## Table of volume per atom, electronic permittivity and birefringence for crystals that contain scandium

All 7 crystals that contain scandium in the table were run through VASP with PBEsol to obtain their volume per atom, electronic permittivity and birefringence.

```
crystal      structure  volume per atom (Å³)  electronic relative permittivity  birefringence, extraordinary less ordinary index
ScAs       zinc blende                 27.64                               8.8                                            0.0000
ScP        zinc blende                 25.32                               8.5                                            0.0000
ScAl3N4           P3m1                 11.36                               5.3                                           −0.0043
YScO3             P3m1                 12.11                               4.8                                           −0.0663
Sc2O3              R3m                 12.13                               4.7                                           −0.0622
LaScAl2O6          R32                 10.20                               4.7                                           −0.0462
LuScAl2O6        P-3m1                 10.71                               4.0                                           −0.0689
```

On the whole, volume per atom and electronic permittivity rise together. Where the volume per atom is larger, the electronic permittivity is mostly higher too. An exception is Sc2O3 against ScAl3N4. Its volume per atom is larger (12.13 Å³ against 11.36 Å³), yet its electronic permittivity is lower (4.7 against 5.3). At the top of the range sits ScAs, with a volume per atom of 27.64 Å³. LaScAl2O6 is at the bottom with 10.20 Å³. Averaged over the 4 crystals that contain oxygen, the volume per atom is 11.29 Å³. The remaining crystals average 21.44 Å³.